The table below lists the static permittivity, bulk modulus and band gap of 6 crystals of space group R3 that contain nitrogen, all calculated at the PBEsol level with VASP 6.6.1.

```
crystal,static relative permittivity,bulk modulus (GPa),band gap (eV)
Zr3Si3N8,21,159.07,2.419
Hf3Si3N8,19,160.66,2.719
B6PN5,8,316.93,3.445
Al5GaN6,9,200.15,3.689
ScAl5N6,10,186.34,3.775
SiBPN4,7,213.06,4.099
```

At 21, the static permittivity of Zr3Si3N8 is the highest in the table, whereas that of SiBPN4, at 7, is the lowest. Taken as a whole, the table shows the bulk modulus decreasing as the static permittivity increases, albeit not in every case. Compare B6PN5 with SiBPN4. With 8 against 7, B6PN5 has a higher static permittivity, yet its bulk modulus of 316.93 GPa is higher than the 213.06 GPa of SiBPN4. A mean static permittivity of 16 is found for the 3 crystals that contain silicon, and one of 9 for the remaining crystals.